**Computed minimum direct gap, mean nearest-neighbour distance and density for a set of crystals that contain scandium**

This table gives minimum direct gap, mean nearest-neighbour distance and density for 8 crystals that contain scandium. The values are not measured. They were calculated with LDA+U, using VASP. Only the mean atomic mass does not come from the calculations. It is computed from the formula.

| crystal | structure | minimum direct gap (eV) | mean nearest-neighbour distance (Å) | density (g/cm³) | mean atomic mass (u) |
|---|---|---|---|---|---|
| Sc2Ti2S7 | C2/m | 0.8 | 2.34 | 2.7 | 37.3 |
| ScNbPb2O6 | Amm2 | 2.4 | 2.03 | 8.0 | 64.8 |
| ScTaPb2O6 | Amm2 | 2.6 | 2.03 | 9.3 | 73.6 |
| ScVPb2O6 | Amm2 | 2.0 | 1.95 | 7.8 | 60.6 |
| Sc2O3 | P-3m1 | 3.8 | 2.08 | 4.3 | 27.6 |
| Sc2Ti2Se7 | C2/m | 0.4 | 2.47 | 4.3 | 67.1 |
| Sc2Ti2O7 | C2/m | 3.9 | 1.88 | 3.5 | 27.1 |
| ScPb2SbO6 | Amm2 | 1.2 | 2.06 | 8.6 | 67.7 |

Crystals with a higher mean atomic mass mostly have a higher density as well. This is a tendency, not a strict rule. The tendency does not hold for Sc2Ti2Se7 and ScVPb2O6. For Sc2Ti2Se7, the mean atomic mass is 67.1 u and the density is 4.3 g/cm³. For ScVPb2O6, they are 60.6 u and 7.8 g/cm³. So Sc2Ti2Se7 has the higher mean atomic mass but the lower density.

The volume per atom explains the result. For Sc2Ti2Se7 it is 26.0 Å³, and for ScVPb2O6 it is 12.9 Å³. Because density equals mean atomic mass over volume per atom, the larger volume makes Sc2Ti2Se7 the less dense crystal, although its atoms are heavier. For Sc2Ti2Se7 and ScPb2SbO6, the mean atomic mass is 67.1 u and 67.7 u, respectively, which is nearly the same. The density is 4.3 g/cm³ and 8.6 g/cm³, which is clearly different.